**Calculated density of states near the Fermi level, formation energy and mean nearest-neighbour distance of crystals that contain vanadium**

Using PBE in VASP, density of states near the Fermi level, formation energy and mean nearest-neighbour distance were calculated for 10 crystals that contain vanadium, and the table gives the results.

```
crystal   structure  DOS within 0.2 eV of the Fermi level (states/eV per atom)  formation energy (eV/atom)  mean nearest-neighbour distance (Å)
V2AlC      P6_3/mmc                                                      0.575                      -0.562                                2.198
VRe4           Fmmm                                                      0.948                       0.075                                2.626
V3Al2Mo3       Pmm2                                                      1.012                      -0.124                                2.615
Ta2VN3          P-6                                                      0.198                      -1.072                                2.062
NbVS4          Cmmm                                                      0.705                      -0.808                                2.374
V2O3           R-3m                                                      0.456                      -2.028                                1.775
V2WC3        I4/mmm                                                      0.522                      -0.283                                2.056
V8CN         P4/mmm                                                      1.298                      -0.307                                2.132
VWCO            R3m                                                      0.492                      -0.687                                2.074
V2CN         P4/mmm                                                      0.670                      -0.752                                2.065
```

The density of states near the Fermi level and the formation energy tend to rise together: a crystal whose density of states near the Fermi level is higher usually has a higher formation energy. Against the trend, the formation energy of NbVS4 (-0.808 eV/atom) is lower than that of V2WC3 (-0.283 eV/atom), even though the density of states near the Fermi level of NbVS4 is higher, 0.705 states/eV per atom against 0.522 states/eV per atom. With 0.075 eV/atom, VRe4 has the highest formation energy in the table, while V2O3 has the lowest, -2.028 eV/atom.